## A comparison of band gaps in crystals that contain aluminium

The table below lists the band gaps of 12 crystals that contain aluminium, calculated with PBE0 in PySCF. Structural relaxation was carried out beforehand with a different method, LDA. The mean atomic mass given in the table is not a calculated quantity. It follows directly from the chemical formula.

```
crystal,mean atomic mass (u),band gap (eV)
Al3BN4 (P3m1),18,6.6
AlAs (wurtzite),51,3.1
Sc2AlInN4 (Pmm2),36,3.0
Al2AsP (Pmn2_1),40,2.8
Al3AsP2 (P3m1),36,2.7
Al4AsP3 (Amm2),34,2.7
AlSb (zinc blende),74,2.3
Al2SbAs (R3m),63,1.9
Al2BiSb (P-4m2),96,1.9
AlIn2Sb3 (P3m1),104,1.8
Al4SbAs2P (R3m),51,1.7
AlIn3As4 (Cm),84,1.6
```

Of all entries, Al3BN4 has the largest band gap and AlIn3As4 the smallest band gap, at 6.6 eV and 1.6 eV respectively. In the majority of cases, the crystals of larger band gap are those of lower mean atomic mass. An exception is AlAs. Its band gap (3.1 eV) is larger than that of Al4AsP3 (2.7 eV), yet its mean atomic mass, 51 u, is higher than the 34 u of Al4AsP3. Of the crystals in the table, 5 contain antimony. Their band gap averages 1.9 eV, against 3.2 eV for the others.